Point defects in crystals that contain phosphorus and their gap between filled and empty levels and defect formation energy

The numbers below are calculated, not measured. They give gap between filled and empty levels and defect formation energy for 6 point defects in crystals that contain phosphorus, from PBEsol runs in Quantum ESPRESSO.

```
crystal      crystal structure                                                                  defect  gap between filled and empty levels (eV)  defect formation energy (eV)
Al2AsP                   P-4m2                                      As-on-P antisite, cell of 32 atoms                                     1.132                           0.3
GaAlP2                   P-4m2                                        P interstitial, cell of 33 atoms                                     0.000                           3.0
AlGaIn2P4                  R3m                                     Ga-on-Al antisite, cell of 32 atoms                                     0.800                           0.4
AlGa4InP6                 P3m1                        Al-on-P antisite (site 2 of 6), cell of 36 atoms                                     0.000                           2.6
Al2Ga3As3P2                R3m              As-on-P antisite (next to 3 Al and 1 Ga), cell of 30 atoms                                     0.938                           0.2
GaP                       R-3m  P vacancy, +0.75% biaxial strain in the (0001) plane, cell of 27 atoms                                     0.000                           2.6
```

There is a rough inverse trend. A larger gap between filled and empty levels mostly comes with a lower defect formation energy. The trend breaks for the As-on-P antisite in Al2AsP and the As-on-P antisite in Al2Ga3As3P2. Their gaps between filled and empty levels are 1.132 eV and 0.938 eV, their defect formation energies 0.3 eV and 0.2 eV. So the As-on-P antisite in Al2AsP has the larger gap between filled and empty levels but a higher defect formation energy.